Values of density and mean nearest-neighbour distance were calculated for 11 crystals that contain aluminium using MACE-MPA-0 in MACE 0.3.16 and are tabulated here. Unlike the other columns, the mean atomic mass follows from the formula alone.

```
crystal               mean atomic mass (u)  density (g/cm³)  mean nearest-neighbour distance (Å)
AlInC3N6 (R3c)                        23.8            3.139                                1.390
Li3AlMo2As2O14 (P-1)                  27.9            3.935                                1.812
Al2SeO2 (I4/mmm)                      33.0            4.399                                2.132
AlGa2BP4 (Cm)                         37.6            3.387                                2.201
Al3Ag (C2/m)                          47.2            4.715                                2.825
Al2In2AsP3 (Fmm2)                     56.4            3.891                                2.451
Al3GaInAs5 (R3m)                      64.0            4.329                                2.494
ScAl2GaSe6 (R3)                       64.2            4.841                                2.561
Al6CuPt2 (I4/mmm)                     68.4            6.693                                2.540
AlGa5Sb6 (P3m1)                       92.2            5.130                                2.685
AlPt (P4/mmm)                        111.0           12.507                                2.684
```

Ranked by density, the crystals largely follow the same ranking in mean atomic mass, but the match is not exact. The tendency does not hold for Al2SeO2 and Al2In2AsP3. Although Al2SeO2 has a higher density (4.399 g/cm³ against 3.891 g/cm³), its mean atomic mass is lower (33.0 u against 56.4 u). Although the atoms of Al2In2AsP3 are heavier on average than those of Al2SeO2, they take up more room, at 24.1 Å³ against 12.5 Å³. This is why Al2In2AsP3 has the lower density. The density ranges from 3.139 g/cm³ for AlInC3N6 to 12.507 g/cm³ for AlPt.